### Calculated density of states near the Fermi level and net spin moment per atom for films with (110) faces that contain nickel

Using FLEUR MaX-R8.1 with LDA, we computed the density of states near the Fermi level and net spin moment per atom of 9 films with (110) faces that contain nickel. The table summarizes the results. Geometries were relaxed with PBE before the runs reported here.

```
crystal,crystal structure,film,DOS within 0.2 eV of the Fermi level (states/eV per atom),net moment per atom (μB)
Fe2CoNi(110),P4/mmm,8.2 Å,0.939,1.97
NiPt(110),–,"12 Å, Pt at the surface",1.732,0.53
Ni2PdPt(110),Pmmm,8.7 Å,1.820,0.50
Ni3CuPt2(110),–,"12 Å, Cu at the surface",1.657,0.43
Ni(110),fcc,9.9 Å,1.912,0.65
MnAl2Ni(110),P4/mmm,5.9 Å,0.839,0.65
MnFeNi2(110),P4/mmm,7.4 Å,1.051,1.91
Al2CoNi(110),P4/mmm,8.2 Å,0.524,0.00
FeNi(110),P4/mmm,8.9 Å,1.018,1.67
```

Of all entries, Fe2CoNi(110) has the largest net spin moment per atom, at 1.97 μB, and Al2CoNi(110) the smallest, at 0.00 μB. No clear link between net spin moment per atom and density of states near the Fermi level appears in these data.